### Computed formation energy, minimum direct gap and mean nearest-neighbour distance of crystals that contain germanium

This memo covers 9 crystals that contain germanium. For each one the table gives formation energy, minimum direct gap and mean nearest-neighbour distance, as calculated with r2SCAN in VASP 6.6.1.

| crystal | structure | formation energy (eV/atom) | minimum direct gap (eV) | mean nearest-neighbour distance (Å) |
|---|---|---|---|---|
| HfGeO4 | P6_3mc | -2.6647 | 5.19 | 1.77 |
| ZrGe2O6 | C222 | -2.3039 | 4.81 | 1.77 |
| Si3Ge3N8 | C2 | -0.6871 | 3.63 | 1.76 |
| ZrGeSn2Se4S4 | C2 | -0.6130 | 1.72 | 2.38 |
| Si5Ge3 | Pm | 0.0178 | 0.91 | 2.37 |
| SiGe2 | Pmn2_1 | 0.0195 | 0.80 | 2.41 |
| Ge7Te3Se3S | Cm | -0.0869 | 0.55 | 2.59 |
| TiGe | zinc blende | 0.3468 | 0.47 | 2.52 |
| Sc3Ge2BiTe8 | Pm | -0.5512 | 0.45 | 2.85 |

The minimum direct gap is largest for HfGeO4, at 5.19 eV, and smallest for Sc3Ge2BiTe8, at 0.45 eV. Sorting by mean nearest-neighbour distance mostly sorts by minimum direct gap in reverse: crystals with a larger mean nearest-neighbour distance generally show a smaller minimum direct gap. Compare HfGeO4 with Si3Ge3N8: HfGeO4 has the larger mean nearest-neighbour distance, 1.77 Å against 1.76 Å, and still its minimum direct gap is larger, 5.19 eV against 3.63 eV.